### Crystals of space group R-3m that contain oxygen compared by maximum atomic spin moments

Take 10 crystals of space group R-3m that contain oxygen. Their maximum atomic spin moments were worked out with PBE in SIESTA, and that is what the table shows. The crystal structures were relaxed beforehand with PBEsol, and these calculations start from those structures. The mean atomic mass is just the formula worked out, not something the calculations produce.

```
crystal  mean atomic mass (u)  max. spin moment of an atom (μB)
MnNiO2                   36.4                              4.16
MgFeO2                   28.0                              3.54
MgCoO2                   28.8                              2.55
CaMn4O8                  29.8                              2.40
CrAgO2                   48.0                              2.24
VOF                      28.6                              1.92
MgNiO2                   28.7                              1.56
ZnNiO2                   39.0                              1.55
TiOF                     27.6                              0.93
CaCo4O8                  31.1                              0.42
```

Sorting by mean atomic mass leaves the maximum atomic spin moments scattered, so for this set there is no clear link between them. The mean atomic mass of MgFeO2 is 28.0 u and that of TiOF is 27.6 u, about the same. Their maximum atomic spin moments, though, come out quite different: 3.54 μB and 0.93 μB.